# Crystals of two elements: maximum atomic spin moment, formation energy and density of states near the Fermi level

The maximum atomic spin moment, formation energy and density of states near the Fermi level given here for 14 crystals of two elements are computed values. They come from PBE calculations carried out with VASP. The mean atomic mass in the table comes from the formula alone. No calculation was needed for it.

| crystal | structure | max. spin moment of an atom (μB) | formation energy (eV/atom) | mean atomic mass (u) | DOS within 0.2 eV of the Fermi level (states/eV per atom) |
|---|---|---|---|---|---|
| GaFe3 | P6_3/mmc | 2.258 | -0.119 | 59.3 | 0.59 |
| Fe2Ni5 | Immm | 2.693 | -0.045 | 57.9 | 1.04 |
| FeNi | Cmmm | 2.675 | -0.039 | 57.3 | 0.80 |
| FeGe | NiAs type | 1.731 | -0.032 | 64.2 | 0.50 |
| Mn3Co5 | Im-3m | 2.935 | 0.003 | 57.4 | 0.99 |
| LaTm | WC type | 1.255 | 0.019 | 153.9 | 4.58 |
| LaSm | R-3m | 5.632 | 0.021 | 144.6 | 4.41 |
| Fe3Ni | Cu3Au type | 2.552 | 0.050 | 56.6 | 1.21 |
| Ni3Pd | Pmmn | 0.715 | 0.052 | 70.6 | 2.05 |
| Co3Ir | R-3m | 1.747 | 0.078 | 92.3 | 1.33 |
| Co3Cu | C2/m | 1.664 | 0.104 | 60.1 | 1.03 |
| Fe2Ru | Fmmm | 2.573 | 0.175 | 70.9 | 1.08 |
| MnBi | NiAs type | 3.537 | 0.190 | 132.0 | 0.48 |
| Co2Ag3 | R-3m | 1.792 | 0.372 | 88.3 | 0.93 |

Within this set, the density of states near the Fermi level does not follow the maximum atomic spin moment in any evident way. The maximum atomic spin moment of LaSm is the largest in this set, at 5.632 μB. At the other end, Ni3Pd has a maximum atomic spin moment of 0.715 μB.